For 10 crystals of space group R3m, the volume per atom, density and formation energy given here were obtained from calculations with PBEsol, performed in VASP. Unlike the other quantities, the mean atomic mass is determined by the formula alone and was not calculated.

\begin{tabular}{lrrrr}
\hline
crystal & volume per atom (Å³) & density (g/cm³) & formation energy (eV/atom) & mean atomic mass (u) \\
\hline
YSc3Ga3N7 & 10.87 & 5.796 & -1.181 & 37.9 \\
HfTiAl4C5 & 11.27 & 5.282 & -0.380 & 35.8 \\
TiTaNb2Co8 & 12.05 & 10.172 & -0.253 & 73.8 \\
AlGa3TlN5 & 12.24 & 6.929 & -0.421 & 51.1 \\
ZrTiGe2O6 & 13.11 & 4.818 & -2.411 & 38.0 \\
HfTiSiC & 14.02 & 7.888 & -0.765 & 66.6 \\
HgSnN2 & 16.25 & 8.873 & 0.577 & 86.8 \\
AlW3MoS8 & 17.37 & 6.848 & -0.833 & 71.6 \\
GeSnSeC & 21.42 & 5.471 & 0.710 & 70.6 \\
In4BiSbP2 & 30.51 & 5.796 & -0.033 & 106.5 \\
\hline
\end{tabular}

The table shows a tendency for the volume per atom to increase along with the mean atomic mass, such that crystals with a higher mean atomic mass mostly have a larger volume per atom. A counterexample is provided by TiTaNb2Co8 and HfTiSiC. With a mean atomic mass of 73.8 u, TiTaNb2Co8 exceeds the 66.6 u of HfTiSiC in this respect, yet its volume per atom is smaller: 12.05 Å³, as opposed to 14.02 Å³ for HfTiSiC. The largest volume per atom in the table belongs to In4BiSbP2, with 30.51 Å³. The smallest volume per atom is that of YSc3Ga3N7, with 10.87 Å³. On average, the volume per atom is 12.61 Å³ for the 4 crystals that contain titanium and 18.11 Å³ for the others. Computations of this nature leave open whether every one of these crystals can be produced, and a number of them remain theoretical.